For 10 niobium-doped crystals, r2SCAN+D3(BJ) calculations in the unnamed code yield the distance to the site's neighbours and maximum gap near the Fermi level shown in the table.

| crystal | crystal structure | defect | mean distance to neighbours (Å) | max. gap near the Fermi level (eV) |
|---|---|---|---|---|
| Ge3N4 | P31c | Nb-doped, cell of 28 atoms | 1.97 | 2.2 |
| Zr3TiO8 | I-42m | Nb-doped, cell of 48 atoms | 1.98 | 3.2 |
| Ba2ZrTiO6 | Fm-3m | Nb-doped, cell of 40 atoms | 2.00 | 2.9 |
| LiTaO3 | R3c | Nb-doped, cell of 40 atoms | 2.18 | 2.8 |
| WMoSeS3 | P3m1 | Nb-doped, cell of 24 atoms | 2.45 | 0.6 |
| SiS2 | CdI2 type | Nb-doped, cell of 27 atoms | 2.45 | 0.9 |
| ZrTiS4 | P-3m1 | Nb-doped, cell of 24 atoms | 2.47 | 0.2 |
| MoSeS | P6_3mc | Nb-doped, cell of 24 atoms | 2.50 | 0.5 |
| W2Se3S | P3m1 | Nb-doped, cell of 24 atoms | 2.51 | 0.8 |
| WTeSe | P-6m2 | Nb-doped, cell of 24 atoms | 2.76 | 0.3 |

The distance to the site's neighbours ranges from 1.97 Å for Nb-doped Ge3N4 up to 2.76 Å for Nb-doped WTeSe. The distance to the site's neighbours and the maximum gap near the Fermi level mostly move in opposite directions across the table.

Nb-doped Ba2ZrTiO6 and Nb-doped Ge3N4 go the other way. Nb-doped Ba2ZrTiO6 has the larger distance to the site's neighbours, 2.00 Å against 1.97 Å, and still its maximum gap near the Fermi level is larger, 2.9 eV against 2.2 eV. Crystals that contain oxygen, 3 in all, average 2.05 Å in distance to the site's neighbours, against 2.44 Å for the remainder.